This section reports elastic constant C13 and Poisson's ratio of 13 crystals of space group P4/mmm, computed with PBEsol in VASP 6.6.1.

| crystal | C13 (GPa) | Poisson's ratio |
|---|---|---|
| CsPbBrCl2 | 7.0 | 0.324 |
| RbHf2InO6 | 48.3 | 0.275 |
| Ba2TaSnO6 | 66.0 | 0.250 |
| NiAuSn4 | 67.9 | 0.427 |
| Ti2NbAl5 | 70.0 | 0.227 |
| NaLaZr2O6 | 105.7 | 0.300 |
| Zr3Pd5 | 118.0 | 0.365 |
| InCu2Au | 129.8 | 0.381 |
| AgPd2Sn | 145.3 | 0.379 |
| FePd | 149.7 | 0.302 |
| VAu3 | 150.1 | 0.379 |
| NbMoN2 | 162.3 | 0.370 |
| CoRu | 223.8 | 0.256 |

Within this set, the Poisson's ratio does not follow the elastic constant C13 in any evident way. The mean Poisson's ratio is 0.396 over the 3 crystals that contain gold and 0.305 over all other entries. The Poisson's ratio ranges from 0.227 for Ti2NbAl5 to 0.427 for NiAuSn4.